Crystals that contain sulfur: longitudinal speed of sound, density and Grüneisen parameter

This table gives calculated longitudinal speed of sound, density and Grüneisen parameter of 10 crystals that contain sulfur. The calculations were done with PET-OMAD-S in UPET.

```
crystal    structure  longitudinal speed of sound (km/s)  density (g/cm³)  Grüneisen parameter at 300 K
Ca4TeS3        Pm-3m                                 5.6             3.22                          1.62
SrCaS2        P4/mmm                                 5.7             3.24                          1.49
Zn3BeS4        P-43m                                 5.9             3.88                          0.75
Ga2CdS4          I-4                                 4.1             4.06                          0.53
MgZn2Se2S      I-4m2                                 4.6             4.26                          0.69
CdSO4           Cmcm                                 4.7             4.36                          0.69
YTaS4           P2/c                                 4.7             5.23                          1.13
Cd2SeS         P-4m2                                 3.8             5.28                          0.48
Cd2TeS            Cm                                 3.5             5.47                          0.49
MoTeS          F-43m                                 3.6             6.49                          0.43
```

Zn3BeS4 and Cd2TeS mark the two ends of the range in longitudinal speed of sound, with 5.9 km/s and 3.5 km/s. For most crystals, the higher the longitudinal speed of sound, the larger the Grüneisen parameter.

The trend does not always hold. Zn3BeS4 has a higher longitudinal speed of sound than Ca4TeS3 (5.9 km/s against 5.6 km/s), yet its Grüneisen parameter is smaller: 0.75 compared with 1.62. Crystals that contain cadmium, 4 in number, average 4.0 km/s in longitudinal speed of sound, compared with 5.0 km/s for the rest.